### Calculated minimum direct gaps of crystals of space group Imm2

For 10 crystals of space group Imm2, we calculated the minimum direct gaps with revTPSS, using VASP, and collect the results in the following table. The geometries entering these calculations come from a prior relaxation with PBE. The mean atomic mass is given for reference. It depends only on the formula and was not computed. The calculations do not establish that every crystal listed can be made, and some of them exist only on paper.

```
crystal     minimum direct gap (eV)  mean atomic mass (u)
Cd3TeSeS                       0.62                    96
AlGa2Sb3                       0.39                    89
AlGa2Sb2As                     0.18                    81
Y2AlIn2N5                      1.44                    50
AlGa2P3                        1.97                    43
AlGa2N3                        2.16                    35
Al2GaP2N                       0.64                    33
SrTiAl2O6                      2.22                    29
Al2B3PN4                       0.94                    17
LiNO2                          2.63                    13
```

In most cases, a higher mean atomic mass goes together with a smaller minimum direct gap. AlGa2N3 is an exception to this trend: its mean atomic mass is higher than that of Al2B3PN4 (35 u against 17 u), yet its minimum direct gap is larger (2.16 eV against 0.94 eV). The largest minimum direct gap in the table belongs to LiNO2, with 2.63 eV, and the smallest minimum direct gap to AlGa2Sb2As, with 0.18 eV.